# Crystals of three elements, with calculated birefringence and entropy at 298 K

The table listed the birefringence and entropy at 298 K of 11 crystals of three elements, calculated with PBEsol in VASP 6.6.1. The mean atomic mass listed for each crystal followed from its formula and was not computed.

| crystal | structure | birefringence, extraordinary less ordinary index | mean atomic mass (u) | entropy at 298 K (J/(K·mol of atoms)) |
|---|---|---|---|---|
| ZnBeTe2 | P-4m2 | 0.01 | 82 | 34 |
| SiSn3C4 | P-43m | 0.00 | 54 | 17 |
| Al6PN5 | P31m | 0.09 | 22 | 13 |
| MgGeN2 | R-3m | −0.21 | 31 | 15 |
| TiNiSi | half-Heusler | 0.00 | 45 | 21 |
| ZnCO3 | R-3c | −0.26 | 25 | 16 |
| CdTiO3 | R-3 | −0.16 | 42 | 21 |
| ScAlN2 | P3m1 | 0.00 | 25 | 14 |
| Y2SO2 | P-3m1 | −0.02 | 48 | 22 |
| ScTaO4 | I-4m2 | −0.09 | 48 | 19 |
| GaCuO2 | R-3m | −0.29 | 41 | 21 |

No crystal in the table exceeded ZnBeTe2 in entropy at 298 K, which came to 34 J/(K·mol of atoms), and none fell below Al6PN5, at 13 J/(K·mol of atoms). The table showed a tendency for crystals of higher mean atomic mass to have a higher entropy at 298 K.

An exception was SiSn3C4: its mean atomic mass of 54 u was higher than the 45 u of TiNiSi, yet its entropy at 298 K, 17 J/(K·mol of atoms), was lower than that of TiNiSi, 21 J/(K·mol of atoms). Taken separately, the 3 crystals that contain nitrogen averaged 14 J/(K·mol of atoms) in entropy at 298 K, while the others averaged 21 J/(K·mol of atoms).